This table gives 14 crystals that contain titanium and their volume per atom, shear modulus and longitudinal speed of sound. All values come from PET-OMAD-S calculations run in UPET.

| crystal | volume per atom (Å³) | shear modulus (GPa) | longitudinal speed of sound (km/s) |
|---|---|---|---|
| Rb2TiBr2Cl4 (Imm2) | 28.636 | 7.0 | 2.590 |
| SrTiGa2Pt2 (Imm2) | 19.032 | 36.5 | 3.855 |
| ZrTi (P4/mmm) | 19.313 | 18.8 | 4.364 |
| HfTi3Si2Ge2 (Pmm2) | 15.712 | 40.7 | 5.108 |
| TiPd3 (Cu3Au type) | 14.456 | 96.7 | 5.488 |
| TiAl2Ag (P4/mmm) | 15.846 | 52.0 | 5.647 |
| Lu3TiN4 (Pm-3m) | 11.797 | 165.0 | 6.100 |
| Ti6Ga2B (P-62m) | 14.878 | 70.4 | 6.343 |
| Zr3TiSi4 (Pm) | 16.640 | 91.9 | 6.945 |
| ZrTiSi2 (Pmn2_1) | 15.902 | 93.1 | 7.218 |
| ZrTiV2Si4 (Pm) | 14.400 | 98.1 | 7.511 |
| SrTiO3 (cubic perovskite) | 11.771 | 112.2 | 7.907 |
| TiV2Si6 (C222) | 12.886 | 121.6 | 8.425 |
| MgTiAl2N4 (P-6m2) | 10.814 | 87.2 | 9.311 |

Most crystals with a higher shear modulus show a smaller volume per atom. Compare ZrTiV2Si4 and MgTiAl2N4. The shear modulus is 98.1 GPa for ZrTiV2Si4 and 87.2 GPa for MgTiAl2N4. The volume per atom is 14.400 Å³ for ZrTiV2Si4 and 10.814 Å³ for MgTiAl2N4. So ZrTiV2Si4 has the higher shear modulus but the larger volume per atom. Among these crystals, the volume per atom is largest for Rb2TiBr2Cl4 and smallest for MgTiAl2N4. The values are 28.636 Å³ and 10.814 Å³.